Calculations with rev-vdW-DF2 in CP2K 2026.2 gave the band gaps listed here for 6 crystals that contain tellurium. The geometries used here came from an earlier relaxation with rVV10. The mean atomic mass was not a calculated result but followed from the formula.

```
crystal	structure	mean atomic mass (u)	band gap (eV)
Mo2Te3Se	P3m1	108.9	0.286
TiWTe2S2	P3m1	91.8	0.000
GeSb2Te2Se2	R3m	104.2	0.344
MgSiTe3	R3m	87.0	0.000
Pb4TeSeSO	Pm	135.4	0.881
GaGe2SbTe5	P3m1	108.3	0.000
```

Averaged over the 3 crystals that contain selenium, the band gap was 0.504 eV, compared with 0.000 eV for the others. Where the band gap was larger, the mean atomic mass was usually higher too. This did not hold for GeSb2Te2Se2 and Mo2Te3Se. GeSb2Te2Se2 had a larger band gap (0.344 eV, against 0.286 eV for Mo2Te3Se), and yet its mean atomic mass was lower: 104.2 u against 108.9 u. These results did not establish that all the crystals can be made, and some of them exist only on paper.